Listed below are 7 crystals of space group R3m with their basal-plane lattice thermal conductivity at 300 K, Young's modulus and elastic constant C33, as calculated with PBEsol in the unnamed code.

| crystal | basal-plane lattice thermal conductivity at 300 K (W/(m K)) | Young's modulus (GPa) | C33 (GPa) |
|---|---|---|---|
| Sc3AlInN5 | 11 | 326.1 | 427 |
| AlGa3InAs5 | 20 | 94.0 | 133 |
| Ga7Sb3As4 | 17 | 87.1 | 122 |
| Al5Sb4As | 29 | 76.9 | 109 |
| In4SbAs2P | 11 | 63.7 | 100 |
| In7Sb2As4P | 9 | 61.0 | 96 |
| Cd3Hg2Te5 | 2 | 37.9 | 68 |

The elastic constant C33 ranged from 68 GPa for Cd3Hg2Te5 to 427 GPa for Sc3AlInN5. Sorting by elastic constant C33 and sorting by Young's modulus gave identical orders for all crystals in the table. Divided into the 3 crystals that contain aluminium and the remaining ones, the table gave mean values of elastic constant C33 of 223 GPa and 96 GPa.